I computed effective electron mass and band gap for 17 crystals that contain strontium with PBEsol, using GPAW. The results are in the table. The structures were relaxed beforehand with PBE. The mean atomic mass column comes straight from the formula.

```
crystal             mean atomic mass (u)  electron mass (mₑ)  band gap (eV)
BaSrTi2O6 (P4/mmm)                  41.7                0.57           1.74
Sr2ZrSnO6 (I4/m)                    48.1                0.50           3.79
Sr2IBrCl2 (R3m)                     75.5                0.35           4.09
SrMgHfTiO6 (Pmmm)                   43.4                0.42           2.03
SrHfTiPbO6 (Pmmm)                   61.7                0.73           2.24
BaSrMg4Bi4 (P-3m1)                 115.8                0.04           0.42
Sr2HfSnO6 (I4/m)                    56.8                0.37           3.78
SrAs2H4O8 (P-1)                     24.6                0.52           3.74
Sr2ZrHfO6 (I4/m)                    54.1                0.67           3.74
BaSrTi2O6 (P4mm)                    41.7                0.61           1.79
BaSrHfTiO6 (Pmm2)                   54.7                0.66           2.47
BaSrHf2O6 (I-42m)                   67.8                0.61           3.76
SrZrTiPbO6 (I-4)                    53.0                0.79           2.46
BaSrHfTiO6 (Pmmm)                   54.7                0.65           2.28
Sr2PtSO6 (I4/m)                     49.8                1.27           1.33
Sr2ScTaO6 (C2/m)                    49.7                0.67           3.30
BaSrHfTiO6 (F-43m)                  54.7                0.63           2.39
```

Of all entries, Sr2PtSO6 has the largest effective electron mass (1.27 mₑ) and BaSrMg4Bi4 the smallest (0.04 mₑ). In this table the effective electron mass does not follow the band gap in any clear way.